For 10 crystals of space group P4mm, we calculated the minimum direct gaps. The calculations used HSE06@PBE and were carried out in GPAW 26.7.0. The atomic positions and cells come from an earlier relaxation with rev-vdW-DF2. The mean atomic mass comes from the formula alone, not from the calculations.

| crystal | mean atomic mass (u) | minimum direct gap (eV) |
|---|---|---|
| PbSnS2 | 97.5 | 0.99 |
| MgSn5O6 | 59.5 | 2.11 |
| BaSnO2 | 72.0 | 1.83 |
| ZnGeO2 | 42.5 | 2.05 |
| LiPO2 | 17.5 | 2.80 |
| Ge3Sn5O8 | 58.7 | 2.07 |
| MgCdGe2O4 | 43.2 | 1.88 |
| LiSbO2 | 40.2 | 2.13 |
| PtGeO2 | 74.9 | 1.91 |
| ZnSn2O3 | 58.5 | 2.14 |

Of all the crystals here, LiPO2 has the largest minimum direct gap, at 2.80 eV. PbSnS2 has the smallest, at 0.99 eV. There is a clear tendency here. The mean atomic mass is usually lower when the minimum direct gap is larger. Compare MgSn5O6 with MgCdGe2O4. The minimum direct gap is 2.11 eV for MgSn5O6 and 1.88 eV for MgCdGe2O4. The mean atomic mass is 59.5 u for MgSn5O6 and 43.2 u for MgCdGe2O4. So MgSn5O6 has the larger minimum direct gap but the higher mean atomic mass.